Here we look at 11 crystals that contain selenium. Their bulk modulus, formation energy, elastic constant C11 and elastic constant C13 were calculated with SOGGA, using VASP 6.6.1, and are given in the table.

```
crystal     structure  bulk modulus (GPa)  formation energy (eV/atom)  C11 (GPa)  C13 (GPa)
MnSe        NiAs type                47.8                      -0.274      83.76      27.12
Mg2GaAgSe4      I-42m                54.4                      -0.752      68.33      47.59
Mg2AlCuSe4      I-42m                59.7                      -0.823      73.40      51.72
GaAgSe2         I-42d                62.7                      -0.379      81.33      54.57
MgZn2SeS2       I-4m2                68.3                      -0.896     111.85      57.86
Zn2BeSeS2       I-4m2                80.9                      -0.763     139.09      64.85
In4SeC2S          I-4                84.7                       0.214     118.02      70.15
Al4SeC2S          I-4               113.1                      -0.409     169.73      89.70
ZrSe        NiAs type               135.0                      -1.433     192.98      96.42
NiSe        NiAs type               144.6                      -0.313     198.65     105.44
HfSe        NiAs type               144.7                      -1.226     225.60      97.60
```

Most of the time, the crystals whose bulk modulus is higher are also the ones whose elastic constant C13 is higher. One case that goes against this is HfSe compared with NiSe. With a bulk modulus of 144.7 GPa against 144.6 GPa, HfSe has the higher bulk modulus, but its elastic constant C13 of 97.60 GPa is lower than the 105.44 GPa of NiSe.